## Band gap, mean nearest-neighbour distance and density in crystals of space group Cm

The band gap, mean nearest-neighbour distance and density shown here were calculated for 12 crystals of space group Cm with SIESTA at the BLYP+D3 level. The mean atomic masses were not computed but derived from the formulas.

\begin{tabular}{lrrrr}
\hline
crystal & mean atomic mass (u) & band gap (eV) & mean nearest-neighbour distance (Å) & density (g/cm³) \\
\hline
ZnCd2Te3 & 112.17 & 0.6 & 2.760 & 5.52 \\
AlIn3Sb4 & 107.31 & 0.0 & 2.806 & 5.02 \\
Ga4Sb3As & 89.89 & 0.0 & 2.623 & 5.12 \\
AlIn3As4 & 83.89 & 0.0 & 2.596 & 4.90 \\
Cd6TeS5 & 80.20 & 0.6 & 2.573 & 4.91 \\
Cd6SeS5 & 76.14 & 1.1 & 2.563 & 4.82 \\
Al2GaSb2P & 66.36 & 0.8 & 2.519 & 4.03 \\
AlIn3P4 & 61.92 & 0.9 & 2.503 & 4.02 \\
Zn3CdSeS3 & 60.46 & 1.5 & 2.397 & 4.51 \\
AlIn3N4 & 53.43 & 0.4 & 2.049 & 5.99 \\
Al2GaAs2P & 50.75 & 1.5 & 2.438 & 3.64 \\
Al2GaPN2 & 30.45 & 0.6 & 2.007 & 3.62 \\
\hline
\end{tabular}

AlIn3Sb4 has the largest mean nearest-neighbour distance in the table (2.806 Å), and Al2GaPN2 has the smallest mean nearest-neighbour distance (2.007 Å). A larger mean nearest-neighbour distance tends to come with a higher mean atomic mass. The trend does not always hold. AlIn3Sb4 has a larger mean nearest-neighbour distance than ZnCd2Te3 (2.806 Å against 2.760 Å), yet its mean atomic mass is lower: 107.31 u compared with 112.17 u. As is usual for BLYP+D3, the calculated band gaps are likely smaller than measured ones.